The table lists the maximum gap near the Fermi level and maximum atomic spin moment of 18 point defects in crystals that contain magnesium. All values were calculated with r2SCAN in VASP.

\begin{tabular}{lrrrr}
\hline
crystal & crystal structure & defect & max. gap near the Fermi level (eV) & max. spin moment of an atom (μB) \\
\hline
MgO2 & Pa-3 & Lu-doped, cell of 48 atoms & 3.2 & 0.077 \\
MgIn4CdS8 & F-43m & 12.5\% Zn & 2.0 & 0.092 \\
MgSiO3 & R-3 & Ga-doped, cell of 40 atoms & 6.4 & 0.101 \\
Mg2SiGeN4 & Pc & 12.5\% S & 2.6 & 0.130 \\
MgZnCd2TeS3 & Pm & Tl-doped, cell of 32 atoms & 0.6 & 0.195 \\
MgCdSe2 & P3m1 & Sb-doped, cell of 36 atoms & 1.2 & 0.238 \\
Mg3MoN4 & Pmn2\_1 & Ag-doped, cell of 32 atoms & 2.5 & 0.241 \\
CaMgC2O6 & R-3 & B-doped, cell of 40 atoms & 5.4 & 0.268 \\
Mg2InAgS4 & I-42m & 5\% Bi & 0.7 & 0.315 \\
MgZn2O3 & R3 & Mg vacancy (site 2 of 2), cell of 23 atoms & 2.0 & 0.325 \\
Mg2GeO4 & spinel & Ag-doped, cell of 56 atoms & 2.3 & 0.431 \\
MgSe & rock salt & Ge-doped, cell of 54 atoms & 0.8 & 0.568 \\
MgTiO3 & C2/m & O vacancy (3-fold site), cell of 29 atoms & 2.2 & 0.599 \\
MgZnO2 & P3m1 & Cu-doped, cell of 48 atoms & 1.2 & 0.620 \\
Mg2Zn3O5 & Imm2 & Cu-doped, cell of 30 atoms & 0.7 & 0.660 \\
KMgF3 & cubic perovskite & 25\% Cu & 4.9 & 0.795 \\
Mg6NiO8 & Fm-3m & Ni-on-Mg antisite, cell of 30 atoms & 1.1 & 1.648 \\
MgMnO3 & R-3 & Mg-on-Mn antisite, cell of 40 atoms & 2.4 & 2.789 \\
\hline
\end{tabular}

The maximum gap near the Fermi level does not follow the maximum atomic spin moment in any consistent way here. Ga-doped MgSiO3 has the largest maximum gap near the Fermi level in the table, 6.4 eV. The smallest maximum gap near the Fermi level belongs to Tl-doped MgZnCd2TeS3, at 0.6 eV. The 4 crystals that contain zinc have a mean maximum gap near the Fermi level of 1.1 eV. For the others, the mean is 2.7 eV.